### Results for sulfur-doped crystals: maximum gap near the Fermi level and maximum atomic spin moment

The table below lists the maximum gap near the Fermi level and maximum atomic spin moment of 8 sulfur-doped crystals, which we calculate with PBEsol in VASP.

```json
[
  {"crystal": "PbF2", "crystal structure": "fluorite", "defect": "S-doped, cell of 24 atoms", "max. gap near the Fermi level (eV)": 3.1, "max. spin moment of an atom (μB)": 0.3},
  {"crystal": "KCl", "crystal structure": "CsCl type", "defect": "S-doped, cell of 32 atoms", "max. gap near the Fermi level (eV)": 4.0, "max. spin moment of an atom (μB)": 0.5},
  {"crystal": "Cs2IBr", "crystal structure": "I4/mmm", "defect": "S-doped, −0.8% biaxial strain in the (001) plane, cell of 32 atoms", "max. gap near the Fermi level (eV)": 3.3, "max. spin moment of an atom (μB)": 0.5},
  {"crystal": "Si3N4", "crystal structure": "P31c", "defect": "S-doped, cell of 28 atoms", "max. gap near the Fermi level (eV)": 2.4, "max. spin moment of an atom (μB)": 0.2},
  {"crystal": "LiCl", "crystal structure": "Immm", "defect": "S-doped, +1.6% biaxial strain in the (110) plane, cell of 32 atoms", "max. gap near the Fermi level (eV)": 4.9, "max. spin moment of an atom (μB)": 0.5},
  {"crystal": "CsBrF4", "crystal structure": "Immm", "defect": "S-doped, cell of 24 atoms", "max. gap near the Fermi level (eV)": 1.3, "max. spin moment of an atom (μB)": 0.4},
  {"crystal": "NiO", "crystal structure": "R-3m", "defect": "S-doped, cell of 28 atoms", "max. gap near the Fermi level (eV)": 0.4, "max. spin moment of an atom (μB)": 1.3},
  {"crystal": "LiH2N", "crystal structure": "I-4", "defect": "S-doped, cell of 32 atoms", "max. gap near the Fermi level (eV)": 0.9, "max. spin moment of an atom (μB)": 0.2}
]
```

Across the table, the maximum gap near the Fermi level gives no clear indication of the maximum atomic spin moment. The maximum gap near the Fermi level is largest for S-doped LiCl, at 4.9 eV, and smallest for S-doped NiO, at 0.4 eV.